This section collects band gaps for 9 crystals of space group C2/m that contain germanium. The values are results of WC calculations carried out with GPAW 26.7.0. These calculations start from structures that had previously been relaxed with PBEsol. The mean atomic mass requires no calculation of the crystal. It is obtained from the formula alone.

| crystal | mean atomic mass (u) | band gap (eV) |
|---|---|---|
| Si3GeO8 | 23.74 | 3.6 |
| MgGeO3 | 28.99 | 2.8 |
| SiGe3O8 | 31.16 | 2.2 |
| TiGe3O8 | 32.81 | 1.7 |
| Ge3SnO8 | 38.72 | 1.2 |
| HfTiGe2O8 | 41.63 | 1.4 |
| GeSe4C | 66.75 | 0.3 |
| BaNi2GeAs | 80.45 | 0.0 |
| Ta8Nb2Ge5 | 133.10 | 0.0 |

There is a general tendency for the band gap to be smaller in crystals whose mean atomic mass is higher. Against this trend, HfTiGe2O8 has a higher mean atomic mass than Ge3SnO8 (41.63 u versus 38.72 u), and still the band gap of HfTiGe2O8 is larger: 1.4 eV against 1.2 eV. Among the entries, 6 contain oxygen. Their mean band gap is 2.1 eV, compared with 0.1 eV for the rest.

As is usual for WC, the calculated band gaps are likely smaller than measured ones.